Here are 13 point defects in crystals that contain vanadium with their maximum atomic spin moment and density of states near the Fermi level, calculated with r2SCAN using VASP 6.6.1. For the geometries, I used structures relaxed with PBE.

```
crystal	crystal structure	defect	max. spin moment of an atom (μB)	DOS within 0.4 eV of the Fermi level (states/eV per atom)
VWC2	Pmm2	25% B	0.61	0.59
TaNbVN3	P3m1	16.7% O	0.68	0.23
VCo2Sn	Heusler	Pb-doped, cell of 32 atoms	1.20	0.61
ScV2BrN2	P-6m2	Se-doped, cell of 24 atoms	1.38	0.65
VNiSi	P-62m	16.7% Sb	1.44	0.64
Zr2VN3	P-3m1	25% Ti	1.49	0.52
VSi3C4	P3m1	C vacancy (site 2 of 4), cell of 31 atoms	1.58	0.17
HfV2MoO8	Cmmm	Nb-doped, cell of 24 atoms	1.67	0.27
Ti2VCN2	P-3m1	Bi-doped, cell of 24 atoms	1.71	0.37
HfVH4	R-3m	Hf-on-V antisite, cell of 24 atoms	1.72	0.29
VPt3	Cu3Au type	B interstitial, cell of 33 atoms	1.81	0.79
Ti4VCN4	R3m	25% O	1.98	0.44
TiVSi4	P2_1/m	Cr-doped, cell of 24 atoms	2.25	0.37
```

As far as this table goes, knowing the maximum atomic spin moment tells you little about the density of states near the Fermi level. Looking at density of states near the Fermi level, the B interstitial in VPt3 comes out highest at 0.79 states/eV per atom and the C vacancy in VSi3C4 lowest at 0.17 states/eV per atom.